# Formation energy and band gap of crystals of space group Amm2 that contain oxygen

The table lists the formation energy and band gap of 8 crystals of space group Amm2 that contain oxygen, calculated with PBE in VASP 6.6.1. The mean atomic mass requires no calculation beyond the formula, so it is not a computed result.

| crystal | formation energy (eV/atom) | mean atomic mass (u) | band gap (eV) |
|---|---|---|---|
| RbScHf2O6 | -3.112 | 58.34 | 3.411 |
| CaSn2PbO6 | -1.771 | 58.07 | 1.579 |
| KScHf2O6 | -3.137 | 53.70 | 3.411 |
| NaScHf2O6 | -3.108 | 52.09 | 3.188 |
| NbWO5 | -2.355 | 50.96 | 0.000 |
| Zr2HfGeO8 | -2.886 | 46.80 | 2.420 |
| ZrHfTi2O8 | -3.151 | 41.12 | 2.385 |
| NbMoO5 | -2.300 | 38.41 | 0.000 |

Grouping the table shows a mean band gap of 2.963 eV among the 5 crystals that contain hafnium and of 0.526 eV among the remainder. The formation energy and the band gap broadly move in opposite directions: where the formation energy is higher, the band gap is mostly smaller. RbScHf2O6 and ZrHfTi2O8 go against this tendency. The formation energy of RbScHf2O6 is higher (-3.112 eV/atom against -3.151 eV/atom), while its band gap is larger: 3.411 eV against 2.385 eV. Band gaps calculated with PBE are usually smaller than measured ones.